## Table: band gap and formation energy for crystals of space group Pm that contain selenium

In this table you will find 14 crystals of space group Pm that contain selenium. I computed their band gap and formation energy with r2SCAN, running VASP 6.6.1.

| crystal | band gap (eV) | formation energy (eV/atom) |
|---|---|---|
| Mg3Zn3TeSe3S2 | 1.731 | −1.112 |
| Pt2Te3Se | 0.000 | −0.429 |
| Zn3PbTe2Se2 | 0.855 | −0.556 |
| MnPb3Te2Se2 | 0.760 | −0.577 |
| Zn2Pb6Se5S3 | 0.973 | −0.668 |
| Pb2TeSe | 0.822 | −0.584 |
| SnPb3Te2Se2 | 0.646 | −0.508 |
| Cd2Pb6Se5S3 | 0.883 | −0.658 |
| TaNbSe5 | 0.000 | −0.497 |
| CuPb3Te2Se2 | 0.000 | −0.368 |
| Zn2SeS | 2.098 | −0.903 |
| Hg2Pb6Se5S3 | 1.158 | −0.545 |
| Fe2Te3Se | 0.327 | −0.109 |
| Bi5Sb3Se12 | 1.077 | −0.362 |

Where the formation energy is higher, the band gap is mostly smaller. I would point to Bi5Sb3Se12 and MnPb3Te2Se2 as a case that goes against this. Although Bi5Sb3Se12 has the higher formation energy (−0.362 eV/atom, compared with −0.577 eV/atom), its band gap (1.077 eV) is larger than that of MnPb3Te2Se2 (0.760 eV).

Likewise, Hg2Pb6Se5S3 has a higher formation energy than Pb2TeSe, at −0.545 eV/atom compared with −0.584 eV/atom, while its band gap, 1.158 eV, is larger than that of Pb2TeSe, which is 0.822 eV. Going down the group in the series Zn2Pb6Se5S3 0.973 eV, Cd2Pb6Se5S3 0.883 eV, Hg2Pb6Se5S3 1.158 eV, the band gap does not move steadily in one direction. Among the 5 crystals that contain sulfur, the band gap averages 1.369 eV. Among the others it averages 0.499 eV. CuPb3Te2Se2 and Bi5Sb3Se12 have nearly the same formation energy (−0.368 eV/atom and −0.362 eV/atom), but their band gap differs clearly: 0.000 eV against 1.077 eV.